Sheets that contain sulfur compared by electron affinity and ionisation energy

This table gathers the electron affinity and ionisation energy of 6 sheets that contain sulfur, all computed at the LDA level with SIESTA. The atomic positions and cell shapes come from a prior relaxation at the rev-vdW-DF2 level.

```
crystal,form,electron affinity (eV),ionisation energy (eV)
GeS,single layer,3.61,5.16
CrSBr,single layer,5.49,5.73
Sc2Ge2S5,2 layers,5.14,6.09
Ge2SeS,2 layers,3.81,4.93
MoS2,4 layers,4.49,5.49
ZrSnS4,single layer,6.45,6.53
```

- Broadly speaking, electron affinity and ionisation energy increase together in this table.
- The trend fails for CrSBr against Sc2Ge2S5: CrSBr leads in electron affinity (5.49 eV against 5.14 eV), but its ionisation energy is lower (5.73 eV against 6.09 eV).
- Among these crystals, ZrSnS4 has the largest electron affinity, at 6.45 eV, and GeS the smallest, at 3.61 eV.